### Crystals that contain tantalum: density and volume per atom

Here are 12 crystals that contain tantalum together with their density and volume per atom. These values are calculated, not measured: the method is rev-vdW-DF2, and the program is VASP. The mean atomic mass is not a result of the calculations. It follows directly from the chemical formula.

```
crystal	structure	density (g/cm³)	mean atomic mass (u)	volume per atom (Å³)
HfTi2TaSi4	Pmmm	7.6	70.94	15.574
TaNb2PdSi4	Pm	7.9	73.19	15.427
Ta2NbN3	R32	12.6	82.80	10.889
TaMoSe2S2	P2/m	6.9	83.16	19.946
TaCrSe4	Pmn2_1	7.0	91.47	21.751
TaNi2	I4/mmm	12.7	99.45	13.019
TaW2Se4S2	P3m1	8.6	103.18	19.964
TaPt2MoSe8	P-6m2	8.5	108.24	21.239
TaWP2I2	P-6m2	8.8	113.42	21.286
TaNbW2Te8	P-6m2	8.8	138.53	26.090
TaW2MoTe8	Pmm2	9.0	138.78	25.662
TaPt2SnTe8	P2/m	8.5	142.55	27.803
```

If we sort by volume per atom, TaPt2SnTe8 comes out on top with 27.803 Å³ and Ta2NbN3 ends up last with 10.889 Å³. There is a clear tendency here: where the volume per atom is larger, the mean atomic mass is usually higher too. Compare HfTi2TaSi4 and Ta2NbN3. HfTi2TaSi4 has the larger volume per atom, 15.574 Å³ against 10.889 Å³. But its mean atomic mass, 70.94 u, is lower than the 82.80 u of Ta2NbN3. Some of the crystals in this list exist only on paper. Calculations of this kind do not settle whether all of them can be made.